### Crystals that contain silicon: elastic constant C44 and Young's modulus

Listed: elastic constant C44 and Young's modulus of 19 crystals that contain silicon, computed with MACE-MPA-0 in MACE.

| crystal | structure | C44 (GPa) | Young's modulus (GPa) |
|---|---|---|---|
| MoSi2 | P6_222 | 173 | 426.8 |
| MnCo2Si | Heusler | 159 | 266.6 |
| CrSi2 | P6_222 | 145 | 339.7 |
| TaMo3Si4Ge4 | I4mm | 123 | 330.3 |
| Ti3Ir3Si2Ge | P-6 | 105 | 236.0 |
| YMn6Si4Ge2 | P6/mmm | 82 | 199.7 |
| Ti4SiGe | P-6m2 | 71 | 188.7 |
| Co2PdRuSi8 | P4/mmm | 70 | 113.0 |
| CaLi2SiO4 | P3_121 | 61 | 131.6 |
| SiGe | I-4m2 | 58 | 114.3 |
| Sc2ZnSiO6 | P-6m2 | 53 | 90.8 |
| ScIrSi3 | I4mm | 46 | 107.4 |
| Si5Ge4C | R3m | 35 | 97.6 |
| Ga2SiS | I-42d | 31 | 71.4 |
| Si2GeSnC2 | P3m1 | 26 | 93.9 |
| Li2CdSi2Sn | R3m | 20 | 59.0 |
| La2CuSi | P4/mmm | 20 | 20.8 |
| Sc2CdSi2O8 | P-3c1 | 19 | 62.7 |
| ZnSiBi2 | P4/mmm | 6 | 18.8 |

A tendency is seen: as the Young's modulus rises, the elastic constant C44 mostly rises with it. Against this trend, the elastic constant C44 of Si5Ge4C (35 GPa) is lower than that of Sc2ZnSiO6 (53 GPa), even though the Young's modulus of Si5Ge4C (97.6 GPa) is higher than that of Sc2ZnSiO6 (90.8 GPa).